### Tin-doped crystals: calculated density of states near the Fermi level and maximum atomic spin moment

The density of states near the Fermi level and maximum atomic spin moment shown here for 10 tin-doped crystals were not measured but calculated, with PBEsol as implemented in VASP.

```
crystal     crystal structure                      defect  DOS within 0.4 eV of the Fermi level (states/eV per atom)  max. spin moment of an atom (μB)
MnCo2Si               Heusler  Sn-doped, cell of 32 atoms                                                        0.4                             3.007
VO                  rock salt  Sn-doped, cell of 32 atoms                                                        0.6                             1.991
V2ZnO4               I4_1/amd  Sn-doped, cell of 28 atoms                                                        0.5                             1.903
CsEuSi4                  Pmmm  Sn-doped, cell of 24 atoms                                                        1.4                             6.467
MnNi2Sb               Heusler  Sn-doped, cell of 32 atoms                                                        0.6                             3.486
MnO2                   rutile  Sn-doped, cell of 24 atoms                                                        0.2                             2.526
MnGaCu2Te4                I-4  Sn-doped, cell of 32 atoms                                                        0.3                             3.881
FeBi2                  I4/mcm  Sn-doped, cell of 24 atoms                                                        0.9                             2.420
Ti3AlCo4                Im-3m  Sn-doped, cell of 32 atoms                                                        0.9                             0.623
AlFe3                   Fm-3m  Sn-doped, cell of 32 atoms                                                        1.0                             2.382
```

For these crystals, the density of states near the Fermi level was not a useful guide to the maximum atomic spin moment, as the two showed no clear relation. Among the crystals in the table, 4 contain manganese. Their mean density of states near the Fermi level was 0.4 states/eV per atom, while that of the others was 0.9 states/eV per atom. Among these crystals, Sn-doped MnO2 had the lowest density of states near the Fermi level (0.2 states/eV per atom) and Sn-doped CsEuSi4 the highest (1.4 states/eV per atom).